**Ionisation energy, band gap, surface energy and electron affinity of films that contain cadmium, calculated values**

This entry collects the ionisation energy, band gap, surface energy and electron affinity of 10 films that contain cadmium. The values are results of LDA calculations performed with GPAW.

| crystal | crystal structure | film | ionisation energy (eV) | band gap (eV) | surface energy (J/m²) | electron affinity (eV) |
|---|---|---|---|---|---|---|
| CdO(110) | zinc blende | 10.6 Å | 6.051 | 0.4 | 0.96 | 5.7 |
| ZnCdO2(11-20) | R3m | 8.3 Å | 5.955 | 0.7 | 0.90 | 5.2 |
| ZnCdSb3I(010) | Cc | 15.0 Å | 4.968 | 0.4 | 0.66 | 4.6 |
| CdSb(100) | Pbca | 12.8 Å | 4.819 | 0.6 | 0.48 | 4.3 |
| CdHgSeS(11-20) | R3m | 6.3 Å | 5.704 | 1.1 | 0.42 | 4.6 |
| Zn2CdTe3(11-20) | P3m1 | 6.5 Å | 5.400 | 1.4 | 0.40 | 4.0 |
| CdPbTeSe(11-20) | R3m | 6.4 Å | 5.142 | 1.5 | 0.39 | 3.6 |
| CdSe(10-10) | wurtzite | 7.4 Å | 5.799 | 1.2 | 0.38 | 4.6 |
| CdTe(10-10) | wurtzite | 15.7 Å | 5.384 | 1.0 | 0.32 | 4.3 |
| Cd2TeS(11-20) | P3m1 | 8.6 Å | 5.745 | 1.5 | 0.30 | 4.3 |

Averaged over the 4 crystals that contain tellurium, the band gap amounts to 1.4 eV. For the others, the average is 0.7 eV. Taken as a whole, the table shows a smaller band gap for crystals whose surface energy is higher. The tendency does not hold for Zn2CdTe3(11-20) and CdTe(10-10). With a surface energy of 0.40 J/m², Zn2CdTe3(11-20) lies above CdTe(10-10) at 0.32 J/m², yet the band gap of Zn2CdTe3(11-20) is larger, with 1.4 eV against 1.0 eV.